Density of states near the Fermi level, surface energy and work function of films with (11-20) faces

The following table contains calculated density of states near the Fermi level, surface energy and work function for 16 films with (11-20) faces. All calculations used PBE and were run in GPAW 26.7.0.

```
crystal           crystal structure   film  DOS within 0.2 eV of the Fermi level (states/eV per atom)  surface energy (J/m²)  work function (eV)
MoSi3C4(11-20)                 P3m1  7.8 Å                                                       0.27                  2.246               4.785
PdPtSi4(11-20)                 R-3m  6.5 Å                                                       0.55                  0.831               4.695
ZnSnN2(11-20)                 P-6m2  5.5 Å                                                       0.32                  0.900               4.650
PdTe(11-20)               NiAs type  6.3 Å                                                       0.47                  0.439               4.631
Al4CuIr(11-20)                 R-3m  8.3 Å                                                       0.45                  1.356               4.477
AlCu(11-20)                    R-3m  7.0 Å                                                       0.33                  1.073               4.433
Re(11-20)                       hcp  8.3 Å                                                       0.79                  3.159               4.426
NiTe2(11-20)              CdI2 type  3.9 Å                                                       0.73                  0.383               4.361
InNiAuSn(11-20)                P3m1  8.4 Å                                                       0.60                  0.842               4.357
AlAg(11-20)                 WC type  4.4 Å                                                       0.54                  0.962               4.347
ScGaAu(11-20)                P6_3mc  8.9 Å                                                       0.72                  1.343               4.336
SrAlCdSi2(11-20)               P3m1  4.3 Å                                                       1.05                  0.712               4.091
LiPt(11-20)                 WC type  4.1 Å                                                       0.88                  1.509               4.040
TiNbAlC(11-20)                P-6m2  4.6 Å                                                       0.71                  2.498               3.732
Sc2In(11-20)               P6_3/mmc  5.1 Å                                                       1.93                  1.095               3.553
ZrAl(11-20)                 WC type  7.7 Å                                                       0.80                  1.283               3.148
```

MoSi3C4(11-20) shows the largest work function of all entries, 4.785 eV. At the other end of the range lies ZrAl(11-20), with 3.148 eV. In most cases, a crystal whose density of states near the Fermi level is higher has a work function that is smaller. PdPtSi4(11-20) and AlCu(11-20) depart from this trend: PdPtSi4(11-20) has the higher density of states near the Fermi level (0.55 states/eV per atom against 0.33 states/eV per atom), yet its work function is larger (4.695 eV against 4.433 eV). The same departure from the trend is seen for Re(11-20) and AlAg(11-20): the density of states near the Fermi level is higher for Re(11-20) (0.79 states/eV per atom) than for AlAg(11-20) (0.54 states/eV per atom), but the work function of Re(11-20) (4.426 eV) is larger than that of AlAg(11-20) (4.347 eV). With a density of states near the Fermi level of 0.79 states/eV per atom for Re(11-20) and 0.80 states/eV per atom for ZrAl(11-20), the two crystals are almost equal in this respect, but the work function is 4.426 eV for Re(11-20) and 3.148 eV for ZrAl(11-20).